Calculations with PBEsol in CP2K give the ionisation energy, band gap and mean nearest-neighbour distance listed below for 8 films that contain oxygen.

```
crystal,crystal structure,film,ionisation energy (eV),band gap (eV),mean nearest-neighbour distance (Å)
VAlO4(100),I-4m2,5.5 Å,7.270,0.674,1.767
SrTa2O6(10-11),P-31m,10.4 Å,7.251,4.412,1.966
HfGeO4(100),Cmmm,12.9 Å,7.864,1.000,1.918
NbNO(110),I4_1md,5.6 Å,6.494,1.861,1.888
HfO2(001),I4_1/amd,10.5 Å,6.029,3.655,2.044
ZrTiO4(001),P2_1,5.1 Å,4.643,2.794,1.878
TiO2(001),I4_1/amd,14.3 Å,6.255,1.349,1.932
Sr2TiO4(100),I4/mmm,3.9 Å,4.211,3.095,2.047
```

Crystals with a larger band gap tend to have a larger mean nearest-neighbour distance as well. The tendency does not hold for every pair. For SrTa2O6(10-11), the band gap is larger than for Sr2TiO4(100) (4.412 eV and 3.095 eV), but the mean nearest-neighbour distance is smaller (1.966 Å and 2.047 Å). Similarly, ZrTiO4(001) and HfGeO4(100) do not conform. The band gap of ZrTiO4(001), 2.794 eV, is larger than the 1.000 eV of HfGeO4(100). Even so, the mean nearest-neighbour distance of ZrTiO4(001) (1.878 Å) is smaller than that of HfGeO4(100) (1.918 Å).